Calculated net spin moment per atom and density of states near the Fermi level for films with (10-10) faces

This table holds net spin moment per atom and density of states near the Fermi level of 14 films with (10-10) faces, each computed with PBE using CP2K.

<table>
<tr><th>crystal</th><th>crystal structure</th><th>film</th><th>net moment per atom (μB)</th><th>DOS within 0.2 eV of the Fermi level (states/eV per atom)</th></tr>
<tr><td>CrTe(10-10)</td><td>NiAs type</td><td>10.7 Å</td><td>2.00</td><td>0.38</td></tr>
<tr><td>FeGe(10-10)</td><td>P6/mmm</td><td>5.7 Å</td><td>0.97</td><td>0.64</td></tr>
<tr><td>Nb3Mn3Bi2As4(10-10)</td><td>–</td><td>9 Å, Bi at the surface</td><td>0.94</td><td>0.71</td></tr>
<tr><td>NbMnAs2(10-10)</td><td>–</td><td>9 Å, As at the surface</td><td>0.90</td><td>0.69</td></tr>
<tr><td>Nb3Mn3As4P2(10-10)</td><td>–</td><td>9 Å, P at the surface</td><td>0.90</td><td>0.65</td></tr>
<tr><td>Nb3Mn3Sn2As4(10-10)</td><td>–</td><td>9 Å, Sn at the surface</td><td>0.86</td><td>0.79</td></tr>
<tr><td>MnZn3O4(10-10)</td><td>–</td><td>11 Å, Mn at the surface</td><td>0.62</td><td>0.06</td></tr>
<tr><td>Ta4V2C3(10-10)</td><td>–</td><td>8 Å, V at the surface</td><td>0.38</td><td>0.64</td></tr>
<tr><td>Nb4V2C3(10-10)</td><td>–</td><td>8 Å, V at the surface</td><td>0.38</td><td>0.70</td></tr>
<tr><td>Ti3TeS2(10-10)</td><td>–</td><td>8 Å, Te at the surface</td><td>0.30</td><td>0.92</td></tr>
<tr><td>Ti3SeS2(10-10)</td><td>–</td><td>8 Å, Se at the surface</td><td>0.30</td><td>0.81</td></tr>
<tr><td>TaV3C2(10-10)</td><td>–</td><td>10 Å, Ta at the surface</td><td>0.00</td><td>0.73</td></tr>
<tr><td>Ti9Nb2(10-10)</td><td>–</td><td>14 Å, Nb at the surface</td><td>0.00</td><td>1.25</td></tr>
<tr><td>NbV3C2(10-10)</td><td>–</td><td>10 Å, Nb at the surface</td><td>0.00</td><td>0.73</td></tr>
</table>

- In most cases a larger net spin moment per atom comes with a lower density of states near the Fermi level.
- Not every pair follows this. For Nb3Mn3Bi2As4(10-10) the net spin moment per atom is 0.94 μB, for Ta4V2C3(10-10) it is 0.38 μB, yet the density of states near the Fermi level of Nb3Mn3Bi2As4(10-10), at 0.71 states/eV per atom, is higher than the 0.64 states/eV per atom of Ta4V2C3(10-10).
- The mean net spin moment per atom is 0.19 μB among the 4 crystals that contain vanadium and 0.78 μB among the rest.